## Table of outward shift of the neighbours and density of states near the Fermi level for point defects in crystals that contain hafnium

Listed below are 12 point defects in crystals that contain hafnium with their outward shift of the neighbours and density of states near the Fermi level, all calculated in VASP 6.6.1 with PBE.

<table>
<tr><th>crystal</th><th>crystal structure</th><th>defect</th><th>mean outward shift of neighbours (Å)</th><th>DOS within 0.4 eV of the Fermi level (states/eV per atom)</th></tr>
<tr><td>Mg14HfSn</td><td>Amm2</td><td>Mg vacancy (site 7 of 7), cell of 31 atoms</td><td>-0.02</td><td>0.494</td></tr>
<tr><td>HfTiN2</td><td>P-6m2</td><td>Hf vacancy, cell of 35 atoms</td><td>0.08</td><td>0.304</td></tr>
<tr><td>SrHfCu2Sb4</td><td>P4mm</td><td>Sr vacancy, cell of 31 atoms</td><td>-0.01</td><td>0.435</td></tr>
<tr><td>Hf5CN4</td><td>R-3m</td><td>Hf vacancy (site 3 of 3), cell of 29 atoms</td><td>0.07</td><td>0.241</td></tr>
<tr><td>Zr2Hf2N3</td><td>R3m</td><td>N vacancy (next to 6 Zr), cell of 27 atoms</td><td>0.04</td><td>0.484</td></tr>
<tr><td>HfOs</td><td>R-3m</td><td>Hf vacancy, +2% biaxial strain in the (111) plane, cell of 31 atoms</td><td>0.04</td><td>0.337</td></tr>
<tr><td>Hf3TaSi8</td><td>C222</td><td>Hf vacancy (next to 2 Hf, 10 Si and 2 Ta), cell of 23 atoms</td><td>-0.04</td><td>0.351</td></tr>
<tr><td>HfTiSi4</td><td>Amm2</td><td>Hf vacancy, cell of 29 atoms</td><td>-0.13</td><td>0.273</td></tr>
<tr><td>Zr2HfTiSi8</td><td>Cm</td><td>Ti-on-Zr antisite, cell of 24 atoms</td><td>-0.05</td><td>0.282</td></tr>
<tr><td>Hf4TiN5</td><td>R-3m</td><td>Hf vacancy (site 2 of 2), cell of 29 atoms</td><td>0.08</td><td>0.254</td></tr>
<tr><td>Hf2TiN3</td><td>P-3m1</td><td>N vacancy (site 1 of 4), cell of 47 atoms</td><td>0.10</td><td>0.350</td></tr>
<tr><td>Hf2AlW2C3</td><td>P-3m1</td><td>W-on-Hf antisite (3-fold site), cell of 48 atoms</td><td>-0.06</td><td>0.367</td></tr>
</table>

Sorting the table by outward shift of the neighbours leaves the density of states near the Fermi level without a clear pattern. Of the crystals listed, the N vacancy in Hf2TiN3 has the largest outward shift of the neighbours, at 0.10 Å, and the Hf vacancy in HfTiSi4 the smallest, at -0.13 Å.